The lattice parameter b and lattice parameter a of 11 crystals of space group C222 were computed at the RPBE level with SIESTA. The table below gives the results.

| crystal | b (Å) | a (Å) |
|---|---|---|
| V2WGe6 | 8.5046 | 4.913 |
| Ta2WGe6 | 8.7493 | 5.009 |
| Nb2WGe6 | 8.7365 | 5.010 |
| TiSi2O6 | 9.5117 | 5.207 |
| HfSi2O6 | 9.9181 | 5.252 |
| ZrSi2O6 | 9.9835 | 5.252 |
| Al8CuAg3 | 8.9718 | 5.276 |
| Si2SnO6 | 9.5705 | 5.311 |
| CuAg3Au8 | 9.9640 | 5.388 |
| Hf2SnO6 | 10.7450 | 6.161 |
| CuAuSn8 | 11.9324 | 6.678 |

Where the lattice parameter b was larger, the lattice parameter a was usually larger too. ZrSi2O6 (lattice parameter b 9.9835 Å, lattice parameter a 5.252 Å) and Si2SnO6 (lattice parameter b 9.5705 Å, lattice parameter a 5.311 Å) did not fit: the crystal with the larger lattice parameter b had the smaller lattice parameter a. Down one group of the periodic table, the lattice parameter a changed without a steady trend: V2WGe6 4.913 Å, Nb2WGe6 5.010 Å, Ta2WGe6 5.009 Å.